The defect formation energy and maximum gap near the Fermi level of 10 point defects in crystals that contain silver, calculated at the PBEsol level with GPAW, are listed in the table.

```
crystal     crystal structure                                      defect  defect formation energy (eV)  max. gap near the Fermi level (eV)
AgCl                rock salt                Cl vacancy, cell of 31 atoms                           0.6                                1.42
Na6LiAgS4                C2/m  S vacancy (next to 1 Li), cell of 23 atoms                           3.9                                1.31
MgAg6Cl8                Fm-3m  Cl vacancy (6-fold site), cell of 29 atoms                           1.4                                1.31
TaAgO3                   R-3c         Ag-on-Ta antisite, cell of 40 atoms                          11.9                                1.14
AgGaS2                  I-42d                Ag vacancy, cell of 31 atoms                           1.0                                1.08
AgSbS2                   C2/c                Sb vacancy, cell of 31 atoms                           1.9                                0.78
AgBiS2                   R-3m                Ag vacancy, cell of 27 atoms                           0.1                                0.54
AgAuO                    Cmme         Au-on-Ag antisite, cell of 24 atoms                           0.5                                0.40
CoAgO2               P6_3/mmc                 O vacancy, cell of 31 atoms                           3.0                                0.40
Ga2CuAgSe4                I-4  Ga vacancy (site 2 of 2), cell of 31 atoms                           2.8                                0.31
```

Among the crystals listed, the Cl vacancy in AgCl exhibits the largest maximum gap near the Fermi level, at 1.42 eV, while the Ga vacancy in Ga2CuAgSe4 exhibits the smallest, at 0.31 eV. The defect formation energies are not ordered in any evident manner by the maximum gaps near the Fermi level.

Only neutral defects are included, and the pure elements are taken as the reservoir for exchanged atoms.